## Crystals with the hcp structure: calculated lattice parameter a and density of states near the Fermi level

We calculated the lattice parameter a and density of states near the Fermi level of 11 crystals with the hcp structure with SCAN as implemented in GPAW 26.7.0, and the table that follows reports the values obtained.

| crystal | a (Å) | DOS within 0.2 eV of the Fermi level (states/eV per atom) |
|---|---|---|
| Y | 3.671 | 1.881 |
| Tl | 3.547 | 0.404 |
| Sn | 3.417 | 0.490 |
| Sb | 3.411 | 0.640 |
| In | 3.356 | 0.437 |
| Hf | 3.168 | 0.707 |
| Ag | 2.879 | 0.268 |
| Nb | 2.838 | 1.335 |
| Os | 2.707 | 0.521 |
| Cu | 2.517 | 0.309 |
| Ni | 2.434 | 1.081 |

No evident connection between the lattice parameter a and the density of states near the Fermi level can be read from the table. The calculated lattice parameter a reaches its largest value for Y, namely 3.671 Å, and its smallest for Ni, namely 2.434 Å.